**Crystals of space group R-3: band gap, effective hole mass and density**

Below are 11 crystals of space group R-3 with their band gap, effective hole mass and density. I computed every value in VASP 6.6.1 at the PBEsol level.

```
crystal    band gap (eV)  hole mass (mₑ)  density (g/cm³)
AlInB2O6            4.05            2.60            4.708
Sr2Zr7O16           4.01            3.07            5.641
CaSnB2O6            3.92            2.44            4.163
Ba2Zr7O16           3.77            2.60            5.955
SnPbB2O6            3.23            1.84            6.087
Sc3BiO6             3.00            1.41            5.829
Si3GeO8             2.87            1.48            5.127
ScAlIn2O6           2.35            2.04            5.888
La2HfPbO6           2.34            0.90            7.935
Zn2SiSnO6           2.26            2.77            6.047
TaNbCu2O6           0.51            2.68            7.548
```

I find the highest density for La2HfPbO6 (7.935 g/cm³) and the lowest density for CaSnB2O6 (4.163 g/cm³). Most crystals with a larger band gap come out with a lower density.

Against this tendency, the density of Ba2Zr7O16 (5.955 g/cm³) is higher than that of Si3GeO8 (5.127 g/cm³), although Ba2Zr7O16 has a larger band gap (3.77 eV against 2.87 eV). Although ScAlIn2O6 (2.35 eV) and La2HfPbO6 (2.34 eV) are close in band gap, their density differs clearly, with 5.888 g/cm³ for ScAlIn2O6 against 7.935 g/cm³ for La2HfPbO6. The mean density comes to 4.986 g/cm³ over the 3 crystals that contain boron, and to 6.246 g/cm³ over all others.

Keep in mind that PBEsol band gaps tend to be smaller than the measured gaps.